### Calculated distance to the site's neighbours and maximum gap near the Fermi level: selenium-doped crystals

This table gives calculated values of the distance to the site's neighbours and maximum gap near the Fermi level for 10 selenium-doped crystals. All values come from r2SCAN calculations run in the unnamed plane-wave code.

```
crystal,crystal structure,defect,mean distance to neighbours (Å),max. gap near the Fermi level (eV)
SiO2,I-42d,"Se-doped, cell of 24 atoms",2.235,4.8
K2PtCl4,P4/mmm,"Se-doped, cell of 28 atoms",2.338,1.0
NbGaO4,C2/m,"Se-doped, cell of 36 atoms",2.362,2.3
Ga2TeS2,I4_1md,"Se-doped, cell of 30 atoms",2.372,2.4
ZnCu2SiS4,Pmn2_1,"Se-doped, cell of 32 atoms",2.383,1.7
ScAlGa2In2N6,Cm,"Se-doped, cell of 36 atoms",2.542,1.5
ZnTe,P6_422,"Se-doped, cell of 24 atoms",2.549,0.9
Y2O3,Ia-3,"Se-doped, cell of 40 atoms",2.679,3.6
La2O3,P-3m1,"Se-doped, cell of 45 atoms",2.809,3.6
Ba2YInTe5,Cmc2_1,"Se-doped, cell of 36 atoms",2.862,1.2
```

With 4.8 eV, the maximum gap near the Fermi level of Se-doped SiO2 is the largest in this table. The maximum gap near the Fermi level of Se-doped ZnTe, 0.9 eV, is the smallest. No clear connection between the maximum gap near the Fermi level and the distance to the site's neighbours can be seen in this table. On average, the maximum gap near the Fermi level is 3.6 eV for the 4 crystals that contain oxygen. For the remaining crystals it is 1.4 eV.